## Density, mean nearest-neighbour distance and formation energy across a set of crystals that contain copper

For 17 crystals that contain copper, we calculated the density, mean nearest-neighbour distance and formation energy with PBEsol, running VASP. Here is what came out. We did not calculate the mean atomic mass. It is simply worked out from the formula. Calculations of this kind don't show whether all of these crystals can be made, and some of them exist only on paper.

\begin{tabular}{lrrrr}
\hline
crystal & density (g/cm³) & mean nearest-neighbour distance (Å) & mean atomic mass (u) & formation energy (eV/atom) \\
\hline
Cu3AuO2 (R-3m) & 8.5 & 1.8688 & 70 & -0.29 \\
TlCu7O4 (C2/m) & 7.0 & 1.8903 & 59 & -0.43 \\
Ta2CuO6 (P-42\_1m) & 8.5 & 1.9220 & 58 & -2.35 \\
LuCuBrN (P3m1) & 7.8 & 2.1198 & 83 & -1.05 \\
FeNi4CuS8 (F-43m) & 5.0 & 2.1812 & 44 & -0.43 \\
Sr2Cu3Cl2O4 (I4/mmm) & 4.5 & 2.2477 & 46 & -1.58 \\
In2CuAgS4 (I-4) & 4.9 & 2.3617 & 66 & -0.47 \\
TiCu4GeSe6 (Cm) & 5.6 & 2.3761 & 71 & -0.37 \\
Fe5CuSe6 (P-3m1) & 7.7 & 2.4252 & 68 & -0.14 \\
Zn4Ni3Cu (I4/mmm) & 8.9 & 2.5128 & 63 & -0.23 \\
Al8CuIr2Ru (Cmmm) & 6.4 & 2.5222 & 64 & -0.43 \\
Cu7Au (P-6m2) & 10.9 & 2.5434 & 80 & 0.01 \\
CuW (P4/mmm) & 15.1 & 2.6148 & 124 & 0.36 \\
Zr2ZnCu3 (P-3m1) & 7.9 & 2.6465 & 73 & -0.16 \\
Nb2CoCu (P4/mmm) & 8.9 & 2.6534 & 77 & 0.09 \\
NaZnCuTe2 (P-4m2) & 5.4 & 2.7173 & 81 & -0.24 \\
In2CuAg5 (Pm) & 10.1 & 2.8348 & 104 & -0.03 \\
\hline
\end{tabular}

- As a rough rule here, the higher the formation energy, the larger the mean nearest-neighbour distance.
- Cu3AuO2 and Sr2Cu3Cl2O4 go against this. The formation energy of Cu3AuO2 is higher (-0.29 eV/atom versus -1.58 eV/atom), but its mean nearest-neighbour distance, 1.8688 Å, is smaller than the 2.2477 Å of Sr2Cu3Cl2O4.
- At the top end of the mean nearest-neighbour distance column is In2CuAg5 (2.8348 Å), and at the bottom end is Cu3AuO2 (1.8688 Å).